The table below collects the formation energy, volume per atom and minimum direct gap of 10 crystals of space group Amm2, all of which were calculated with WC in SIESTA.

| crystal | formation energy (eV/atom) | volume per atom (Å³) | minimum direct gap (eV) |
|---|---|---|---|
| Ta3VS10 | -0.6270 | 27.2 | 0.3 |
| TaTlF8 | -2.6690 | 14.1 | 1.7 |
| VTlF8 | -2.3916 | 13.7 | 1.7 |
| BaTi2PbO6 | -2.9082 | 12.6 | 1.7 |
| NbTlF8 | -2.5835 | 14.0 | 1.8 |
| Ba2ZrTiO6 | -3.4512 | 13.6 | 2.3 |
| BaCaTi2O6 | -3.3279 | 12.4 | 2.5 |
| BaZr2SnO6 | -3.0472 | 14.6 | 3.4 |
| BaCaZr2O6 | -3.4479 | 14.4 | 3.6 |
| BaZr2PbO6 | -3.0741 | 14.6 | 3.7 |

- The minimum direct gap and the formation energy tend to run in opposite directions here: a larger minimum direct gap usually goes together with a lower formation energy.
- The comparison between BaZr2PbO6 and Ba2ZrTiO6 does not fit this picture. The minimum direct gap of BaZr2PbO6 is 3.7 eV, larger than the 2.3 eV of Ba2ZrTiO6, but the formation energy of BaZr2PbO6 is higher, at -3.0741 eV/atom compared with -3.4512 eV/atom.
- For the 4 crystals that contain zirconium, the minimum direct gap averages 3.2 eV, whereas for the remaining crystals it averages 1.6 eV.
- Of all the crystals listed, BaZr2PbO6 shows the largest minimum direct gap (3.7 eV), while the smallest minimum direct gap belongs to Ta3VS10 (0.3 eV).
- The series VTlF8 1.7 eV, NbTlF8 1.8 eV, TaTlF8 1.7 eV replaces one element by its heavier counterparts in the same group, but the minimum direct gap does not change monotonically along it.

The calculations do not indicate whether every crystal listed here can be made, and some of them are so far known only on paper.